## Computed band gap and ionisation energy, films with (11-20) faces

The table below lists the band gap and ionisation energy of 13 films with (11-20) faces, which we calculate with PBEsol in GPAW with local orbitals.

```
crystal            crystal structure                    film  band gap (eV)  ionisation energy (eV)
Al2B3AsN6(11-20)                   –  8 Å, As at the surface          2.490                   5.755
MgCdS2(11-20)                      –   8 Å, S at the surface          2.392                   6.391
LiCuBrCl(11-20)                 P3m1                  11.6 Å          2.143                   4.822
MgCdSeS(11-20)                     –  8 Å, Se at the surface          2.074                   6.060
MgCdTe2(11-20)                   R3m                   9.2 Å          1.946                   5.609
Cd2HgTe2Se(11-20)               P3m1                   4.5 Å          1.891                   5.282
Ga2InAs3(11-20)                 P3m1                   4.1 Å          1.599                   5.134
CdHgTeS(11-20)                  P3m1                   6.6 Å          1.415                   5.582
ZnSnTe3(11-20)                   R3m                   4.2 Å          0.869                   4.834
In2PN(11-20)                    P3m1                   5.7 Å          0.605                   5.167
InN(11-20)                  wurtzite                   7.1 Å          0.598                   5.463
GeS(11-20)                       R3m                  22.6 Å          0.555                   4.633
In2SbAs(11-20)                   R3m                   6.7 Å          0.246                   4.679
```

In most cases, a higher ionisation energy goes together with a larger band gap. The tendency does not hold for CdHgTeS(11-20) and LiCuBrCl(11-20). With 5.582 eV against 4.822 eV, CdHgTeS(11-20) has the higher ionisation energy, yet its band gap (1.415 eV) is smaller than that of LiCuBrCl(11-20) (2.143 eV). InN(11-20) and Ga2InAs3(11-20) likewise go against it. With 5.463 eV, InN(11-20) has a higher ionisation energy than Ga2InAs3(11-20) with 5.134 eV, yet the band gap of InN(11-20) (0.598 eV) is smaller than that of Ga2InAs3(11-20) (1.599 eV). For band gap, the values run between 0.246 eV for In2SbAs(11-20) and 2.490 eV for Al2B3AsN6(11-20). LiCuBrCl(11-20) and ZnSnTe3(11-20) have nearly the same ionisation energy (4.822 eV and 4.834 eV), but clearly different band gaps (2.143 eV and 0.869 eV).